**Calcium-doped crystals, with distance to the site's neighbours, change in volume per atom and substitution energy**

Calculated distance to the site's neighbours, change in volume per atom and substitution energy are tabulated for 7 calcium-doped crystals. Calculations were done with r2SCAN+rVV10 in the unnamed code.

| crystal | crystal structure | defect | mean distance to neighbours (Å) | change in volume (%) | substitution energy (eV) |
|---|---|---|---|---|---|
| SnS | Pnma | Ca-doped, cell of 32 atoms | 2.7955 | -0.816 | -3.3 |
| YB4 | P4/mbm | Ca-doped, cell of 40 atoms | 2.8206 | 0.268 | 1.0 |
| Cu2ZnSnS4 | I-42m | Ca-doped, cell of 32 atoms | 2.6229 | 1.427 | -1.7 |
| Mg3Sc2Ru | P4/mmm | Ca-doped, cell of 54 atoms | 3.2547 | 2.152 | 0.3 |
| La2MgMnO6 | R-3 | Ca-doped, cell of 40 atoms | 2.1734 | 2.916 | 0.6 |
| WSi2 | I4/mmm | Ca-doped, cell of 27 atoms | 2.7148 | 3.459 | 3.8 |
| SrTiO3 | I4/mcm | Ca-doped, cell of 40 atoms | 2.1706 | 3.971 | 7.4 |

A tendency is seen: as the change in volume per atom rises, the substitution energy mostly rises with it. Compare Ca-doped Mg3Sc2Ru (change in volume per atom 2.152 %, substitution energy 0.3 eV) with Ca-doped YB4 (change in volume per atom 0.268 %, substitution energy 1.0 eV). Ca-doped Mg3Sc2Ru has the larger change in volume per atom, yet the lower substitution energy. Ca-doped SrTiO3 has the highest substitution energy in the table, at 7.4 eV. Ca-doped SnS has the lowest, at -3.3 eV.